**Results for the maximum atomic spin moment and density of states near the Fermi level of crystals of three elements**

For 6 crystals of three elements, the maximum atomic spin moment and density of states near the Fermi level were computed at the RPBE level with PySCF. The values are given in the table. The geometries were taken from an earlier relaxation with PBEsol.

| crystal | structure | max. spin moment of an atom (μB) | DOS within 0.2 eV of the Fermi level (states/eV per atom) |
|---|---|---|---|
| VMoN2 | P4/mmm | 1.13 | 0.764 |
| DyNiSb | half-Heusler | 5.05 | 4.562 |
| CrCoBr4 | Cmmm | 3.70 | 0.781 |
| BiFeO3 | R3c | 3.30 | 0.554 |
| TiAlCo2 | P4/mmm | 0.60 | 0.431 |
| Pr3InN | Pm-3m | 2.57 | 4.031 |

In general, a larger maximum atomic spin moment went together with a higher density of states near the Fermi level, although not in every case. The comparison of CrCoBr4 with Pr3InN ran counter to this: a maximum atomic spin moment of 3.70 μB against 2.57 μB came with a density of states near the Fermi level of 0.781 states/eV per atom against 4.031 states/eV per atom, so the density of states near the Fermi level of CrCoBr4 was lower. Among these crystals, the density of states near the Fermi level was highest for DyNiSb, with 4.562 states/eV per atom, and lowest for TiAlCo2, with 0.431 states/eV per atom.